Calculated shear modulus, maximum zone-centre phonon frequency without LO shift, minimum direct gap and elastic constant C11 for crystals of space group I4/mmm

The table below lists 8 crystals of space group I4/mmm with their shear modulus, maximum zone-centre phonon frequency without LO shift, minimum direct gap and elastic constant C11, all of them calculated with r2SCAN in the unnamed plane-wave code.

```
crystal      shear modulus (GPa)  max. phonon at Γ, no LO shift (cm⁻¹)  minimum direct gap (eV)  C11 (GPa)
Lu3InN4                      133                                491.46                    1.137     351.64
BaO2                          40                                909.01                    2.693     138.01
Si                            51                                540.72                    0.582     152.02
Na4LiBr5                      14                                240.65                    5.013      40.66
Cd3Br4F2                      11                                495.23                    2.553      47.42
Y3InN4                       113                                476.22                    1.337     308.15
Ba3Sn2O7                      68                                658.03                    2.950     230.79
Na4MgTe2Cl2                   16                                299.08                    2.017      55.15
```

Of all the crystals here, the shear modulus is highest for Lu3InN4 (133 GPa) and lowest for Cd3Br4F2 (11 GPa). Looking across the table, a higher shear modulus tends to come with a higher elastic constant C11. Compare Na4LiBr5 with Cd3Br4F2. The shear modulus is higher for Na4LiBr5 (14 GPa against 11 GPa), but the elastic constant C11 of Na4LiBr5 is lower (40.66 GPa against 47.42 GPa).